# Crystals that contain sulfur: density of states near the Fermi level and mean nearest-neighbour distance

Each of the 8 crystals that contain sulfur in the table was calculated with PBE+D3(BJ) using VASP 6.6.1, and the columns give their density of states near the Fermi level and mean nearest-neighbour distance.

```json
[
  {"crystal": "ZnSiPbS4 (R3m)", "DOS within 0.2 eV of the Fermi level (states/eV per atom)": 0.257, "mean nearest-neighbour distance (Å)": 2.41},
  {"crystal": "HfVS4 (P-6m2)", "DOS within 0.2 eV of the Fermi level (states/eV per atom)": 0.303, "mean nearest-neighbour distance (Å)": 2.46},
  {"crystal": "Sc2CuSeS3 (P-6m2)", "DOS within 0.2 eV of the Fermi level (states/eV per atom)": 0.325, "mean nearest-neighbour distance (Å)": 2.43},
  {"crystal": "In4Te4SeS (C2/m)", "DOS within 0.2 eV of the Fermi level (states/eV per atom)": 0.338, "mean nearest-neighbour distance (Å)": 2.88},
  {"crystal": "VWS4 (R3m)", "DOS within 0.2 eV of the Fermi level (states/eV per atom)": 0.340, "mean nearest-neighbour distance (Å)": 2.37},
  {"crystal": "NbWSeS3 (Cm)", "DOS within 0.2 eV of the Fermi level (states/eV per atom)": 0.449, "mean nearest-neighbour distance (Å)": 2.44},
  {"crystal": "PtMoTe2S2 (P3m1)", "DOS within 0.2 eV of the Fermi level (states/eV per atom)": 0.456, "mean nearest-neighbour distance (Å)": 2.52},
  {"crystal": "TaVSnS6 (P312)", "DOS within 0.2 eV of the Fermi level (states/eV per atom)": 0.524, "mean nearest-neighbour distance (Å)": 2.43}
]
```

Knowing the density of states near the Fermi level of a crystal in this table tells us little about its mean nearest-neighbour distance. The highest density of states near the Fermi level in the table belongs to TaVSnS6 (0.524 states/eV per atom), the lowest to ZnSiPbS4 (0.257 states/eV per atom).